Here we have 13 sulfur-doped crystals, and the table gives their distance to the site's neighbours and change in volume per atom as we calculate them with GFN1-xTB in tblite.

\begin{tabular}{lrrrr}
\hline
crystal & crystal structure & defect & mean distance to neighbours (Å) & change in volume (\%) \\
\hline
Al7GaP8 & Pm & S-doped, cell of 32 atoms & 2.471 & 1.7 \\
Ti2N & I4\_1/amd & S-doped, cell of 30 atoms & 2.341 & 3.8 \\
AlInP2 & P3m1 & S-doped, cell of 36 atoms & 2.566 & 0.3 \\
Al3InAs2P2 & Pm & S-doped, +2.4\% biaxial strain in the (001) plane, cell of 32 atoms & 2.498 & -0.5 \\
Al6SbAsP4 & Cm & S-doped, cell of 36 atoms & 2.422 & 1.0 \\
WMoSe4 & P-6m2 & S-doped, cell of 24 atoms & 2.426 & -0.8 \\
AlGa4As5 & I-4 & S-doped, cell of 30 atoms & 2.520 & 1.5 \\
Al4GaAs5 & R3m & S-doped, cell of 30 atoms & 2.369 & 1.2 \\
BeTe & zinc blende & S-doped, cell of 54 atoms & 2.224 & -1.2 \\
Ga5In2As2P5 & R3m & S-doped, cell of 42 atoms & 2.489 & 0.7 \\
SiGe & wurtzite & S-doped, cell of 36 atoms & 2.442 & -1.0 \\
ScIn5N6 & R3 & S-doped, cell of 24 atoms & 2.450 & 4.0 \\
Si5GeN8 & Cc & S-doped, cell of 28 atoms & 2.183 & 4.8 \\
\hline
\end{tabular}

Of all these crystals, S-doped BeTe shows the smallest change in volume per atom at −1.2 %, while S-doped Si5GeN8 reaches 4.8 %, the largest change in volume per atom here. Sorting by distance to the site's neighbours doesn't sort the crystals by change in volume per atom in any clear way.